# Computed formation energy and volume per atom of crystals of space group Cmcm that contain silicon

We computed formation energy and volume per atom with PET-OMAD-S in UPET for 9 crystals of space group Cmcm that contain silicon, and the table gives the results.

| crystal | formation energy (eV/atom) | volume per atom (Å³) |
|---|---|---|
| TiSi2 | −0.670 | 13.915 |
| ZrSi2 | −0.763 | 16.303 |
| ZrSi | −1.029 | 17.284 |
| ZrTiSi | −0.749 | 17.367 |
| ScSi | −0.914 | 17.621 |
| YAlSi | −0.683 | 19.113 |
| CaSi | −0.592 | 23.008 |
| SrSi | −0.518 | 26.728 |
| BaSi | −0.462 | 30.252 |

Looking at the volume per atom, BaSi sits at the top with 30.252 Å³, while TiSi2 is at the bottom with 13.915 Å³. The formation energy and the volume per atom tend to go up together: where the formation energy is higher, the volume per atom is mostly larger as well. Look at TiSi2 and ScSi to see that the rule is not strict: TiSi2 has a higher formation energy (−0.670 eV/atom against −0.914 eV/atom), but a smaller volume per atom (13.915 Å³ against 17.621 Å³). Here the volume per atom increases step by step as one element moves down its group: CaSi 23.008 Å³, SrSi 26.728 Å³, BaSi 30.252 Å³.